Debye temperature and elastic constant C11 across a set of crystals of three elements

For 14 crystals of three elements we list here the Debye temperature and elastic constant C11, which were obtained from calculations with PBE, carried out in VASP.

| crystal | structure | elastic Debye temperature (K) | C11 (GPa) |
|---|---|---|---|
| SrHgN | P4_2/mmc | 195.74 | 95.0 |
| TaMo3C4 | Pm-3m | 621.44 | 663.0 |
| CsAu3Se2 | P-3m1 | 64.61 | 12.3 |
| CdZnS2 | P3m1 | 266.78 | 87.1 |
| Ru3GaC | Pm-3m | 501.56 | 492.8 |
| TaRuN | P4/nmm | 487.14 | 518.8 |
| Ga3BiP2 | I-4m2 | 274.29 | 106.6 |
| Eu3GaO | Pm-3m | 217.78 | 82.8 |
| In2BAs3 | P3m1 | 247.07 | 78.9 |
| Al3Ni2Rh | P4/mmm | 497.67 | 246.9 |
| GaBP2 | P-4m2 | 613.56 | 222.6 |
| NaInSe | P4/mmm | 169.81 | 30.6 |
| Ga3InN4 | P3m1 | 522.62 | 269.5 |
| NbCoRu2 | P4/mmm | 466.91 | 357.7 |

Of the crystals listed, TaMo3C4 has the highest Debye temperature, 621.44 K, and CsAu3Se2 the lowest, at 64.61 K. A tendency can be seen between the two properties, in that a higher elastic constant C11 usually comes with a higher Debye temperature. The tendency does not hold everywhere. Compared with GaBP2, TaRuN has the higher elastic constant C11 (518.8 GPa against 222.6 GPa) but a Debye temperature that is lower, 487.14 K against 613.56 K.